Table of band gap, density and formation energy for 9 crystals that contain selenium. The calculations were done in VASP 6.6.1 with PBE.

\begin{tabular}{lrrrr}
\hline
crystal & structure & band gap (eV) & density (g/cm³) & formation energy (eV/atom) \\
\hline
Pb3TeSe2 & C2/m & 0.539 & 7.894 & -0.5079 \\
InTlSe2 & I4/mcm & 0.746 & 6.640 & -0.5265 \\
Ge2SnTe2Se & Cm & 0.254 & 5.865 & -0.1814 \\
TaNbSe5 & Imma & 0.000 & 5.490 & -0.4253 \\
MgMnSeO & Cm & 0.000 & 4.710 & -1.2041 \\
ZnAl2Se4 & Ama2 & 1.604 & 4.143 & -0.8137 \\
Li2AsPSe4 & P1 & 0.648 & 4.037 & -0.5432 \\
Mg3Cd5SeS7 & R3m & 1.370 & 3.835 & -0.9071 \\
Li3PSeS3 & Amm2 & 2.397 & 2.277 & -0.8932 \\
\hline
\end{tabular}

- In most cases the crystal with the higher density also has the higher formation energy.
- Compare Pb3TeSe2 with Ge2SnTe2Se: density is 7.894 g/cm³ and 5.865 g/cm³, formation energy is -0.5079 eV/atom and -0.1814 eV/atom. So Pb3TeSe2 has the higher density but the lower formation energy.
- The density runs from 2.277 g/cm³ for Li3PSeS3 up to 7.894 g/cm³ for Pb3TeSe2.

Calculations of this kind don't show whether all of these crystals can be made, and some exist only on paper.